This table holds calculated mean nearest-neighbour distance and surface energy for 9 films that contain cobalt. The calculations were done in SevenNet at the SevenNet-0 level.

```
crystal,crystal structure,film,mean nearest-neighbour distance (Å),surface energy (J/m²)
TiCoGe(10-10),P-62m,5.3 Å,2.4243,2.20
CrFeCoGe(110),F-43m,4.0 Å,2.4123,1.90
Co3Ru(0001),P6_3/mmc,8.0 Å,2.4897,1.88
CoNiSiGe(010),Pmc2_1,11.6 Å,2.3099,1.66
MnCo2Ni(110),Pmm2,4.1 Å,2.4046,1.54
MnCoNiPt(110),Pmm2,6.4 Å,2.4607,1.27
ScCoSn(110),Fmmm,9.1 Å,2.5664,0.96
Co3Ru2Si5(110),P4/mmm,8.1 Å,2.3639,0.75
CoIrSi2(001),P2_1,9.2 Å,2.3433,0.69
```

No crystal in the table exceeds the mean nearest-neighbour distance of ScCoSn(110), which is 2.5664 Å, and none falls below that of CoNiSiGe(010), which is 2.3099 Å. Sorting the crystals by mean nearest-neighbour distance does not bring the surface energy into any recognisable order.